## Status of the volume per atom and lattice parameter c calculations for crystals with the rutile structure

Below are the volume per atom and lattice parameter c for 9 crystals with the rutile structure. I obtained every value from WC calculations run in SIESTA.

| crystal | volume per atom (Å³) | c (Å) |
|---|---|---|
| PbO2 | 14.766 | 3.48 |
| WO2 | 11.018 | 2.69 |
| CaBr2 | 33.082 | 4.36 |
| HfO2 | 12.414 | 3.21 |
| MgH2 | 10.105 | 3.05 |
| TiO2 | 10.393 | 2.95 |
| VO2 | 9.688 | 2.82 |
| CaCl2 | 28.059 | 4.17 |
| ZrO2 | 12.775 | 3.25 |

As far as I can see, the volume per atom tends to follow the lattice parameter c: where the lattice parameter c is larger, the volume per atom is usually larger too. The trend does not hold for MgH2 and WO2. Although the lattice parameter c of MgH2 is larger (3.05 Å compared with 2.69 Å), its volume per atom of 10.105 Å³ is smaller than the 11.018 Å³ of WO2. The mean volume per atom differs between the two groups, at 11.842 Å³ for the 6 crystals that contain oxygen and 23.749 Å³ for all others. Of the crystals in the table, CaBr2 has the largest volume per atom (33.082 Å³) and VO2 the smallest volume per atom (9.688 Å³).